# Crystals that contain titanium: density, formation energy and mean nearest-neighbour distance

We ran PBE calculations in VASP for 9 crystals that contain titanium. The table shows the resulting density, formation energy and mean nearest-neighbour distance. Mean atomic masses were not calculated. They were taken from the formulas.

| crystal | structure | density (g/cm³) | formation energy (eV/atom) | mean atomic mass (u) | mean nearest-neighbour distance (Å) |
|---|---|---|---|---|---|
| Ti3Pt3SiGe2 | C222 | 9.45 | -0.894 | 100.2 | 2.5616 |
| Ti2Pd3 | Cmcm | 8.77 | -0.596 | 83.0 | 2.6451 |
| TiIn2 | I4/mmm | 7.07 | 0.019 | 92.5 | 2.9706 |
| TiAlInCu | P4mm | 6.37 | -0.174 | 63.3 | 2.6965 |
| TiCd2SiO6 | P4/mmm | 6.23 | -1.961 | 39.7 | 1.9820 |
| TiTaVMoSi8 | Pmm2 | 5.83 | -0.305 | 50.0 | 2.4983 |
| TiCo2PdSi8 | P4/mmm | 4.72 | -0.359 | 41.4 | 2.3552 |
| ZrTi3O8 | C2/m | 4.46 | -3.115 | 30.2 | 1.9768 |
| MgTi11Si8 | P4/m | 4.18 | -0.709 | 38.8 | 2.5080 |

The formation energy ranges from -3.115 eV/atom for ZrTi3O8 to 0.019 eV/atom for TiIn2. Crystals with a higher formation energy mostly have a larger mean nearest-neighbour distance as well. An example against the trend: TiCo2PdSi8 has a formation energy of -0.359 eV/atom, Ti3Pt3SiGe2 one of -0.894 eV/atom. The mean nearest-neighbour distance of TiCo2PdSi8 is 2.3552 Å, which is smaller than 2.5616 Å for Ti3Pt3SiGe2. Calculations of this kind do not show whether all of these crystals can be made. Some of them exist only on paper.